Results for films with (111) faces: mean nearest-neighbour distance and work function

Below are mean nearest-neighbour distance and work function of 16 films with (111) faces. All values come from LDA calculations run in CP2K.

```json
[
  {"crystal": "Ni3As4P2(111)", "crystal structure": "–", "film": "10 Å, P at the surface", "mean nearest-neighbour distance (Å)": 2.44, "work function (eV)": 5.191},
  {"crystal": "Ni3Ge(111)", "crystal structure": "Cu3Au type", "film": "6.1 Å", "mean nearest-neighbour distance (Å)": 2.43, "work function (eV)": 5.005},
  {"crystal": "Co(111)", "crystal structure": "fcc", "film": "4.0 Å", "mean nearest-neighbour distance (Å)": 2.34, "work function (eV)": 4.941},
  {"crystal": "NiAs2(111)", "crystal structure": "–", "film": "10 Å, As at the surface", "mean nearest-neighbour distance (Å)": 2.45, "work function (eV)": 4.803},
  {"crystal": "SnSb2(111)", "crystal structure": "–", "film": "8 Å, Sb at the surface", "mean nearest-neighbour distance (Å)": 3.27, "work function (eV)": 4.799},
  {"crystal": "ScZr2(111)", "crystal structure": "–", "film": "8 Å, Zr at the surface", "mean nearest-neighbour distance (Å)": 3.06, "work function (eV)": 4.603},
  {"crystal": "NiSi2(111)", "crystal structure": "fluorite", "film": "6.3 Å", "mean nearest-neighbour distance (Å)": 2.29, "work function (eV)": 4.588},
  {"crystal": "Ag2Sn(111)", "crystal structure": "–", "film": "8 Å, Ag at the surface", "mean nearest-neighbour distance (Å)": 2.83, "work function (eV)": 4.581},
  {"crystal": "Ni3Sb2As4(111)", "crystal structure": "–", "film": "10 Å, Sb at the surface", "mean nearest-neighbour distance (Å)": 2.48, "work function (eV)": 4.555},
  {"crystal": "Te(111)", "crystal structure": "Pm-3m", "film": "3.6 Å", "mean nearest-neighbour distance (Å)": 2.82, "work function (eV)": 4.285},
  {"crystal": "Ni3Bi2As4(111)", "crystal structure": "–", "film": "10 Å, Bi at the surface", "mean nearest-neighbour distance (Å)": 2.48, "work function (eV)": 4.207},
  {"crystal": "V2Cr7(111)", "crystal structure": "–", "film": "7 Å, V at the surface", "mean nearest-neighbour distance (Å)": 2.29, "work function (eV)": 3.997},
  {"crystal": "Cr7Mo2(111)", "crystal structure": "–", "film": "7 Å, Mo at the surface", "mean nearest-neighbour distance (Å)": 2.36, "work function (eV)": 3.925},
  {"crystal": "Sn(111)", "crystal structure": "–", "film": "8 Å, Sn at the surface", "mean nearest-neighbour distance (Å)": 3.12, "work function (eV)": 3.898},
  {"crystal": "Cr(111)", "crystal structure": "–", "film": "7 Å, Cr at the surface", "mean nearest-neighbour distance (Å)": 2.24, "work function (eV)": 3.791},
  {"crystal": "Sc(111)", "crystal structure": "–", "film": "8 Å, Sc at the surface", "mean nearest-neighbour distance (Å)": 3.08, "work function (eV)": 3.634}
]
```

No clear link between the mean nearest-neighbour distance and the work function is visible here.